Listed below are 9 crystals that contain fluorine with their Poisson's ratio and elastic constant C44, as calculated with PET-OMat-S+D3(BJ) in UPET.

```
crystal                   Poisson's ratio  C44 (GPa)
InF3 (R-3c)                          0.16         37
KMnF3 (cubic perovskite)             0.30         24
CsF (rock salt)                      0.30          8
AlF3 (R-3c)                         -0.02         78
Li2MnF6 (P4_2/mnm)                   0.26         31
NbF5 (I4/m)                          0.22         10
TaF5 (I4/m)                          0.20         13
GaF3 (R-3c)                          0.12         61
BiF5 (I4/m)                          0.20         13
```

The table showed a tendency for crystals of higher Poisson's ratio to have a lower elastic constant C44. Not every crystal followed this tendency. KMnF3, with a Poisson's ratio of 0.30, had a higher Poisson's ratio than NbF5 (0.22), yet its elastic constant C44 of 24 GPa was higher than the 10 GPa of NbF5. Down the group, the Poisson's ratio rose at every step: AlF3 -0.02, GaF3 0.12, InF3 0.16.